The table holds calculated shear modulus and volume per atom. It covers 11 crystals of space group P6_3/mmc that contain oxygen. The method is PBE, and the program is VASP.

```
crystal	shear modulus (GPa)	volume per atom (Å³)
MgO	62.78	11.330
GaBiO3	44.29	13.953
GaCuO2	57.85	11.437
GaAgO2	45.76	12.517
GaAuO2	54.24	12.547
In2Cd2O5	26.13	15.340
ScInO3	58.43	13.234
InCuO2	35.93	14.277
YGaO3	70.44	12.724
GaInO3	72.63	12.012
Mg2In2O5	43.80	13.389
```

A larger volume per atom tends to go with a lower shear modulus. ScInO3 and GaAgO2 run against this tendency. The volume per atom of ScInO3 is larger, at 13.234 Å³ against 12.517 Å³. Yet its shear modulus is higher, at 58.43 GPa against 45.76 GPa. YGaO3 and GaCuO2 likewise break the pattern. The volume per atom is larger for YGaO3 (12.724 Å³) than for GaCuO2 (11.437 Å³). The shear modulus of YGaO3 (70.44 GPa) is still higher than that of GaCuO2 (57.85 GPa). The shear modulus ranges from 26.13 GPa for In2Cd2O5 to 72.63 GPa for GaInO3.